# Point defects in crystals that contain hafnium: calculated density of states near the Fermi level, distance to the site's neighbours and change in volume per atom

For 8 point defects in crystals that contain hafnium, the density of states near the Fermi level, distance to the site's neighbours and change in volume per atom given below were obtained from rVV10 calculations performed with the unnamed plane-wave code.

\begin{tabular}{lrrrrr}
\hline
crystal & crystal structure & defect & DOS within 0.4 eV of the Fermi level (states/eV per atom) & mean distance to neighbours (Å) & change in volume (\%) \\
\hline
Hf3WSe8 & Pmm2 & Bi-doped, cell of 24 atoms & 0.537 & 3.23 & 1.13 \\
ZrHfTe2Se2 & P2/m & I-doped, cell of 24 atoms & 0.312 & 3.05 & 0.38 \\
Zr2HfTe2Se2S2 & C2 & Sb-doped, cell of 27 atoms & 0.239 & 2.88 & 0.21 \\
Hf2Te3Se & P3m1 & Sb-doped, cell of 24 atoms & 0.412 & 2.88 & 1.26 \\
HfWTe2S2 & P3m1 & Sb-doped, cell of 24 atoms & 0.552 & 2.84 & 0.25 \\
Hf3Te2 & I4/mmm & 5.56\% S & 0.612 & 2.67 & -1.00 \\
Hf2TeSeS2 & P3m1 & Zr-doped, cell of 24 atoms & 0.215 & 2.67 & 0.14 \\
Hf3Te2S4 & P3m1 & Zr-doped, cell of 36 atoms & 0.247 & 2.61 & 0.11 \\
\hline
\end{tabular}

Of all entries, Sb-doped Hf2Te3Se shows the largest change in volume per atom, 1.26 %, and Hf3Te2 with 5.56% S the smallest, −1.00 %. The change in volume per atom tends to be larger where the distance to the site's neighbours is larger, although the trend is not strict. One departure from the trend involves I-doped ZrHfTe2Se2 and Sb-doped Hf2Te3Se: I-doped ZrHfTe2Se2 has the larger distance to the site's neighbours of the two (3.05 Å versus 2.88 Å) but the smaller change in volume per atom (0.38 % versus 1.26 %). Averaged over the 5 crystals that contain selenium, the change in volume per atom is 0.62 %, and over the others −0.21 %.